## Minimum direct gaps in crystals of four elements

Listed here are 8 crystals of four elements with their minimum direct gaps, as calculated with PBE+U in VASP. Before these calculations I relaxed the crystal structures with a different method, PBEsol. The column of mean atomic mass needs no calculation, since the formula fixes it.

```
crystal     structure  minimum direct gap (eV)  mean atomic mass (u)
BaSrHf2O6      P4/mmm                     3.94                  67.8
MgAgHBr2         P2/m                     2.75                  58.6
Cs2AlCuCl6      Fm-3m                     1.85                  56.9
Zr2GePbO6      P4/mmm                     1.87                  55.8
Cu6MoSnS8          Pm                     0.68                  53.3
CdGeH2O4           Pm                     1.59                  31.4
KLaZnH6          P3m1                     1.68                  27.7
Li2NbVO6          R-3                     1.64                  25.4
```

No crystal here exceeds the minimum direct gap of BaSrHf2O6, which is 3.94 eV, and none falls below that of Cu6MoSnS8, which is 0.68 eV. On the whole, the minimum direct gap is larger where the mean atomic mass is higher. Compare Cu6MoSnS8 and KLaZnH6. Although the mean atomic mass of Cu6MoSnS8 (53.3 u) is higher than that of KLaZnH6 (27.7 u), the minimum direct gap of Cu6MoSnS8 (0.68 eV) is smaller than that of KLaZnH6 (1.68 eV).